Crystals of space group Cm that contain sulfur: effective electron mass and mean nearest-neighbour distance

Listed here are 18 crystals of space group Cm that contain sulfur with their effective electron mass and mean nearest-neighbour distance, as calculated with r2SCAN in VASP 6.6.1.

```
crystal        electron mass (mₑ)  mean nearest-neighbour distance (Å)
Pb7Te3Se3S                    0.2                                 3.04
Cs2Y2Hg2Se3S3                 0.3                                 2.78
Cd6Te3Se2S                    0.1                                 2.67
Cd6TeSe4S                     0.1                                 2.63
GeBi2Te2S2                    0.2                                 2.63
Ge3Sb2Te3SeS2                 0.2                                 2.59
Zr2Hf2SeS7                    0.3                                 2.56
ZnCd5Se5S                     0.1                                 2.55
Mg4TeSe2S                     0.2                                 2.54
MgCd4HgS6                     0.2                                 2.52
Zn3HgSe2S2                    0.1                                 2.41
BeCd5SeS5                     0.2                                 2.41
ZnHgS2                        0.1                                 2.39
Ta2Nb4S15                     0.6                                 2.39
Zn2CdHgS4                     0.1                                 2.39
Mg2Zn2SeS3                    0.2                                 2.38
Zn4TeS3                       0.2                                 2.38
Zn5Se2S3                      0.2                                 2.36
```

The largest mean nearest-neighbour distance in the table belongs to Pb7Te3Se3S (3.04 Å), the smallest to Zn5Se2S3 (2.36 Å). In this table the effective electron mass and the mean nearest-neighbour distance show no clear relation.